## Calculated density, lattice parameter c and mean nearest-neighbour distance across crystals of the WC type

We compute the density, lattice parameter c and mean nearest-neighbour distance of 9 crystals of the WC type with LDA, using Quantum ESPRESSO, and collect the results in the table. The mean atomic mass does not come from the calculations but follows from the formula.

```
crystal  mean atomic mass (u)  density (g/cm³)  c (Å)  mean nearest-neighbour distance (Å)
WS                      108.0            12.93   3.39                                2.453
CdSe                     95.7             7.20   3.44                                2.810
NbAs                     83.9             8.25   3.44                                2.596
CdS                      72.2             6.13   3.34                                2.702
AlAg                     67.4             7.13   4.32                                2.733
MgRu                     62.7             7.17   4.35                                2.701
NbP                      61.9             6.70   3.30                                2.511
NbN                      53.5             8.47   2.84                                2.204
AlN                      20.5             3.94   2.55                                2.058
```

Where the lattice parameter c is larger, the mean nearest-neighbour distance is usually larger too. MgRu and CdSe run against this tendency: MgRu has the larger lattice parameter c of the two (4.35 Å against 3.44 Å), yet its mean nearest-neighbour distance, 2.701 Å, is smaller than that of CdSe, 2.810 Å.